Calculated outward shift of the neighbours and maximum shift of a host atom of point defects in crystals that contain bromine

For 8 point defects in crystals that contain bromine, the outward shift of the neighbours and maximum shift of a host atom were calculated with LDA in CP2K. The results follow.

| crystal | crystal structure | defect | mean outward shift of neighbours (Å) | max. shift of a host atom (Å) |
|---|---|---|---|---|
| MoTe4Br | – | Te vacancy (site 1 of 4), sheet, cell of 35 atoms | -0.235 | 0.6 |
| Sn2I3Br | P3m1 | Sn vacancy (next to 6 I), cell of 23 atoms | -0.105 | 0.2 |
| Bi2I5Br | Cm | Br-on-I antisite (site 1 of 3), cell of 24 atoms | -0.013 | 0.1 |
| BiBrO | P4/nmm | Br vacancy, cell of 23 atoms | -0.009 | 0.1 |
| Ti2BrN2Cl | R3m | N-on-Cl antisite, cell of 24 atoms | 0.031 | 0.2 |
| ZrBr3 | P6_3/mcm | Br vacancy, cell of 23 atoms | 0.114 | 0.1 |
| Hg3Te2Br2 | I2_13 | Br-on-Te antisite, cell of 28 atoms | 0.220 | 0.4 |
| CdSbS2Br | C2/m | Br vacancy, cell of 29 atoms | 0.282 | 0.3 |

Knowing the maximum shift of a host atom of a crystal in this table says little about its outward shift of the neighbours.